The net spin moments per atom of 8 crystals that contain oxygen were calculated with PBEsol, using FLEUR MaX-R8.1, and are given in the table. Relaxation of the structures was done earlier, with HSE06. The mean atomic mass is fixed by the formula and is not a result of the runs.

```
crystal            net moment per atom (μB)  mean atomic mass (u)
Fe2O3 (R-3c)                          1.469                    32
CoSnO3 (R-3)                          0.600                    45
ZrNiO3 (R-3)                          0.400                    40
Ba2ScRuO6 (Fm-3m)                     0.269                    52
Sr2ScRuO6 (Fm-3m)                     0.238                    42
VSnO4 (Cmmm)                          0.167                    39
HfVSn2O8 (Immm)                       0.083                    50
MgVO2 (C2/m)                          0.000                    27
```

Net spin moment per atom is largest for Fe2O3 (1.469 μB) and smallest for MgVO2 (0.000 μB). In this set, mean atomic mass does not follow net spin moment per atom in any clear way. For the 3 crystals that contain vanadium, mean net spin moment per atom is 0.083 μB. For all others it is 0.595 μB.